Below are the surface energy and mean nearest-neighbour distance of 12 films that contain antimony. These were computed, not measured. We used LDA as run in SIESTA.

| crystal | crystal structure | film | surface energy (J/m²) | mean nearest-neighbour distance (Å) |
|---|---|---|---|---|
| NiSb(10-10) | NiAs type | 13.7 Å | 1.25 | 2.52 |
| VGe2Sb(11-20) | R3m | 5.5 Å | 0.76 | 2.50 |
| GeSb2Te4(10-11) | R-3m | 3.7 Å | 0.57 | 2.89 |
| GaInSb2(11-20) | P3m1 | 8.9 Å | 0.50 | 2.67 |
| InSb(110) | zinc blende | 11.4 Å | 0.55 | 2.80 |
| ZnSnSb2(11-20) | R3m | 8.9 Å | 0.62 | 2.68 |
| SbO2(001) | C2/c | 11.7 Å | 1.79 | 2.04 |
| GaInBiSb(11-20) | R3m | 4.5 Å | 0.43 | 2.69 |
| TiGaSb(100) | Fdd2 | 3.9 Å | 1.35 | 2.59 |
| GeSnSb2(110) | I-42d | 5.7 Å | 0.36 | 2.74 |
| MnPtSb(110) | half-Heusler | 11.0 Å | 1.44 | 2.59 |
| OsSb2(100) | Pnnm | 8.9 Å | 2.25 | 2.58 |

Of all the crystals, OsSb2(100) reached the highest surface energy: 2.25 J/m². GeSnSb2(110) had the lowest surface energy: 0.36 J/m². Surface energy and mean nearest-neighbour distance tended to move in opposite directions. A higher surface energy usually came with a smaller mean nearest-neighbour distance.

The tendency failed for GeSb2Te4(10-11) and GaInBiSb(11-20). GeSb2Te4(10-11) had a higher surface energy (0.57 J/m² against 0.43 J/m²). But its mean nearest-neighbour distance of 2.89 Å was larger than the 2.69 Å of GaInBiSb(11-20). The mean surface energy was 0.49 J/m² for the 3 crystals that contain indium. It was 1.15 J/m² for all other crystals.